**Results for crystals of space group Pmma, formation energy and volume per atom**

For 9 crystals of space group Pmma, formation energy and volume per atom were computed with PET-OMAD-S, using UPET, and are collected below.

| crystal | formation energy (eV/atom) | volume per atom (Å³) |
|---|---|---|
| AgHgTeI | -0.211 | 33.891 |
| Si3Sn | 0.088 | 23.125 |
| ZrHfNb2W2 | -0.035 | 18.715 |
| AgW | 0.635 | 15.977 |
| AgMo | 0.492 | 15.772 |
| NbIr | -0.511 | 15.612 |
| Pt2SiGe | -0.522 | 15.096 |
| Ti6AlInC2 | -0.637 | 14.496 |
| Ta2CN | -0.942 | 10.763 |

AgHgTeI has the largest volume per atom of the set, 33.891 Å³, while the smallest volume per atom is that of Ta2CN, 10.763 Å³. Sorting by volume per atom roughly sorts by formation energy as well, with a larger volume per atom usually meaning a higher formation energy. An exception is AgHgTeI against AgW. Its volume per atom is larger (33.891 Å³ against 15.977 Å³), yet its formation energy is lower (-0.211 eV/atom against 0.635 eV/atom). Also off the trend are ZrHfNb2W2 and AgMo. The volume per atom of ZrHfNb2W2 is larger (18.715 Å³ against 15.772 Å³), while its formation energy is lower than that of AgMo (-0.035 eV/atom against 0.492 eV/atom). Similar volume per atom does not mean similar formation energy here. AgMo (15.772 Å³) and NbIr (15.612 Å³) reach 0.492 eV/atom and -0.511 eV/atom respectively. Whether every crystal listed here can actually be made is not settled by calculations like these, and some are known only on paper.